The table lists the maximum gap near the Fermi level and maximum atomic spin moment of 13 point defects in crystals that contain germanium, calculated with LAK in VASP. Before these calculations, the structures were relaxed with PBE.

```
crystal    crystal structure                                           defect  max. gap near the Fermi level (eV)  max. spin moment of an atom (μB)
SiGeO4                  Cmmm                     Si vacancy, cell of 23 atoms                                3.51                             0.498
Si2GeN4               P2_1/m                 H interstitial, cell of 29 atoms                                2.13                             0.176
GeO2                    Cmmm  25% B, +0.75% biaxial strain in the (110) plane                                1.91                             0.376
SiGeN2O                   Cm                                           25% Bi                                2.62                             0.297
Mg2GeSnO6                 R3                        B-doped, cell of 40 atoms                                2.45                             0.244
Si3Ge2                    Cm      Ge vacancy (next to 4 Si), cell of 29 atoms                                0.27                             0.205
Zr3GeO8                I-42m                                          16.7% V                                1.54                             0.986
Hf2SiGeO8                I-4                       Ta-doped, cell of 24 atoms                                3.47                             0.753
Mg2SiGeO6                 R3                       In-doped, cell of 40 atoms                                4.63                             0.102
Zr3Ge3N8                  R3                        C-doped, cell of 28 atoms                                1.59                             0.453
Mg4GeSnO8               P3m1                       Ag-doped, cell of 28 atoms                                1.33                             0.476
Si2GeO6                   C2                       Sb-doped, cell of 36 atoms                                2.17                             0.228
Ge2SiN4                  R3m       Si vacancy (4-fold site), cell of 27 atoms                                0.91                             0.727
```

No clear trend links the maximum gap near the Fermi level to the maximum atomic spin moment here. In-doped Mg2SiGeO6 has the largest maximum gap near the Fermi level in the set, 4.63 eV, while the Ge vacancy in Si3Ge2 has the smallest maximum gap near the Fermi level, 0.27 eV. Averaged over the 9 crystals that contain oxygen, the maximum gap near the Fermi level is 2.63 eV. The remaining crystals average 1.23 eV.